This table reports calculated work function and density of states near the Fermi level for 15 films that contain ruthenium. The calculations used r2SCAN in VASP. Before these calculations, all structures were relaxed with PBEsol.

```
crystal             crystal structure                    film  work function (eV)  DOS within 0.2 eV of the Fermi level (states/eV per atom)
VRuO4(010)                     P2_1/c                   9.5 Å                 5.6                                                       0.60
RhRu2(001)                       Cmcm                  10.7 Å                 5.1                                                       1.29
Co5Ru(100)                       C2/m                  12.2 Å                 5.1                                                       0.79
PtRu3(100)                       Imm2                   6.8 Å                 4.8                                                       1.23
Al2CoRu(110)                   P4/mmm                   6.2 Å                 4.8                                                       0.69
Al4CoRh2Ru(110)                  P4mm                  10.4 Å                 4.8                                                       0.48
NiPtRu2(010)                       Cm                   5.3 Å                 4.8                                                       1.46
TaRu3(111)                 Cu3Au type                   8.9 Å                 4.7                                                       0.98
Ru3AsP2(100)                        –  8 Å, As at the surface                 4.7                                                       0.72
TiRu2W(110)                    P4/mmm                  10.4 Å                 4.7                                                       0.86
RuMoGe2(100)                     P2_1                   9.8 Å                 4.6                                                       0.71
Ru3Sb(111)                 Cu3Au type                   9.0 Å                 4.5                                                       1.53
ZrRuP(010)                       Pnma                   7.7 Å                 4.1                                                       0.63
SrRu2As2(100)                  I4/mmm                   8.3 Å                 4.0                                                       0.69
TiNb3Al2Ru6(10-10)              P-3m1                   7.5 Å                 4.0                                                       0.62
```

Sorting the crystals by work function does not produce any clear ordering in density of states near the Fermi level. Among the entries, the highest density of states near the Fermi level belongs to Ru3Sb(111), at 1.53 states/eV per atom, and the lowest to Al4CoRh2Ru(110), at 0.48 states/eV per atom.